Listed below are 6 films with (001) faces that contain sulfur together with their mean nearest-neighbour distance and surface energy, as calculated with PET-OMat-S+D3(BJ) using UPET.

| crystal | crystal structure | film | mean nearest-neighbour distance (Å) | surface energy (J/m²) |
|---|---|---|---|---|
| AlGaS3(001) | C2/m | 6.9 Å | 2.2532 | 0.83 |
| Na3PS4(001) | I-43m | 10.4 Å | 2.3369 | 0.48 |
| TaAgS3(001) | Pnma | 12.3 Å | 2.3716 | 0.32 |
| SnS2(001) | Fd-3m | 10.4 Å | 2.5322 | 0.53 |
| CsGaS2(001) | C2/c | 11.0 Å | 2.5620 | 0.50 |
| CdS(001) | rock salt | 13.6 Å | 2.6840 | 0.57 |

The surface energy ranges from 0.32 J/m² for TaAgS3(001) to 0.83 J/m² for AlGaS3(001). Knowing the mean nearest-neighbour distance of a crystal in this table gives no clear indication of its surface energy.